### Table of minimum direct gap, formation energy and density for crystals that contain silicon

Each row is one of 11 crystals that contain silicon. The columns give the minimum direct gap, formation energy and density. These were calculated in VASP 6.6.1 with PBE.

```json
[
  {"crystal": "SiCO4", "structure": "F222", "minimum direct gap (eV)": 6.280, "formation energy (eV/atom)": -1.7252, "density (g/cm³)": 2.68},
  {"crystal": "LiAlSi2N4", "structure": "I-4", "minimum direct gap (eV)": 3.642, "formation energy (eV/atom)": -1.1870, "density (g/cm³)": 3.09},
  {"crystal": "Mg2SiGeO6", "structure": "Cc", "minimum direct gap (eV)": 3.598, "formation energy (eV/atom)": -2.4743, "density (g/cm³)": 3.47},
  {"crystal": "LuTaSi2O8", "structure": "I-4", "minimum direct gap (eV)": 3.495, "formation energy (eV/atom)": -2.9286, "density (g/cm³)": 7.52},
  {"crystal": "SiGeSn2O8", "structure": "C2", "minimum direct gap (eV)": 2.621, "formation energy (eV/atom)": -1.7612, "density (g/cm³)": 3.67},
  {"crystal": "HfPtSi", "structure": "half-Heusler", "minimum direct gap (eV)": 2.143, "formation energy (eV/atom)": -1.0150, "density (g/cm³)": 11.78},
  {"crystal": "SiSbAsO7", "structure": "P6_3", "minimum direct gap (eV)": 2.106, "formation energy (eV/atom)": -1.4975, "density (g/cm³)": 3.89},
  {"crystal": "SrGaSiH", "structure": "P3m1", "minimum direct gap (eV)": 1.085, "formation energy (eV/atom)": -0.4145, "density (g/cm³)": 4.07},
  {"crystal": "ZnHgSiTe4", "structure": "I-4", "minimum direct gap (eV)": 1.047, "formation energy (eV/atom)": -0.1903, "density (g/cm³)": 5.70},
  {"crystal": "Si5GeP8", "structure": "Cc", "minimum direct gap (eV)": 0.567, "formation energy (eV/atom)": 0.0092, "density (g/cm³)": 2.62},
  {"crystal": "Si4Ge5Sn", "structure": "Cm", "minimum direct gap (eV)": 0.515, "formation energy (eV/atom)": 0.0476, "density (g/cm³)": 4.24}
]
```

The formation energy is highest for Si4Ge5Sn (0.0476 eV/atom) and lowest for LuTaSi2O8 (-2.9286 eV/atom). The minimum direct gap and the formation energy tend to move in opposite directions. A larger minimum direct gap mostly goes with a lower formation energy.

SiCO4 is an exception. Its minimum direct gap is larger than that of LuTaSi2O8 (6.280 eV against 3.495 eV). But its formation energy is higher: -1.7252 eV/atom against -2.9286 eV/atom. LiAlSi2N4 and Mg2SiGeO6 are close in minimum direct gap (3.642 eV and 3.598 eV). They are far apart in formation energy (-1.1870 eV/atom and -2.4743 eV/atom). The results say nothing about whether each crystal can be made. Some of them exist only on paper.